Here are band gap, mean nearest-neighbour distance and maximum atomic spin moment for 6 crystals that contain sodium. Every value was calculated with PBE, using VASP 6.6.1.

| crystal | structure | band gap (eV) | mean nearest-neighbour distance (Å) | max. spin moment of an atom (μB) |
|---|---|---|---|---|
| NaEuGa6 | P4/mmm | 0.000 | 3.0239 | 6.46 |
| Na5MnSO2 | P4/mmm | 0.000 | 2.2460 | 3.76 |
| NaCrS2 | C2/m | 1.070 | 2.5351 | 2.80 |
| Na2Mn2SbAs | P4mm | 0.000 | 2.6845 | 2.40 |
| KNaNiF4 | I4mm | 1.738 | 2.1374 | 1.58 |
| Na2VF6 | P-31m | 0.000 | 1.9769 | 0.97 |

Mostly, the crystals with a larger maximum atomic spin moment also show a larger mean nearest-neighbour distance. An exception shows up with Na5MnSO2, whose maximum atomic spin moment of 3.76 μB is larger than that of Na2Mn2SbAs (2.40 μB). Its mean nearest-neighbour distance, 2.2460 Å, is nonetheless smaller than the 2.6845 Å of Na2Mn2SbAs. For Na2VF6 the mean nearest-neighbour distance is 1.9769 Å, the smallest in the set, whereas NaEuGa6 reaches 3.0239 Å, the largest.